# Data on band gaps for crystals that contain scandium

The table below holds the band gaps of 14 crystals that contain scandium, obtained from r2SCAN+rVV10 calculations performed in VASP. Prior relaxation of the structures used PBEsol. The column of mean atomic mass is derived from the formula alone.

```
crystal             band gap (eV)  mean atomic mass (u)
LuMg6Sc (P-6m2)              0.00                    46
RbMg4ScAs4 (P2/m)            0.74                    53
YScAlN3 (P3m1)               0.70                    34
Y2Sc2GaN5 (R3m)              0.74                    41
Sc6FeSb2 (P-62m)             0.00                    63
BaSc2ZrO6 (P4/mmm)           1.65                    41
ScAl3N4 (Cm)                 4.22                    23
LuScAl2O6 (P4/mmm)           2.17                    37
LuScGa2O6 (P-3m1)            3.34                    46
Sc2Al3GaN6 (Cm)              3.64                    27
Y2Sc5N7 (C2/m)               0.35                    36
MgSc4CdO8 (F-43m)            4.21                    32
ScAlSeS2 (P2/m)              0.19                    43
Sc2CdO4 (R3m)                3.52                    38
```

The mean band gap is 2.98 eV among the 5 crystals that contain oxygen and 1.18 eV among the others. Crystals with a larger band gap tend to have a lower mean atomic mass. The trend does not hold for LuScGa2O6 and Y2Sc5N7. Although the band gap of LuScGa2O6 is larger (3.34 eV versus 0.35 eV), its mean atomic mass, 46 u, is higher than that of Y2Sc5N7, 36 u. A further exception is RbMg4ScAs4: its band gap is larger than that of ScAlSeS2 (0.74 eV against 0.19 eV), yet its mean atomic mass is higher (53 u against 43 u).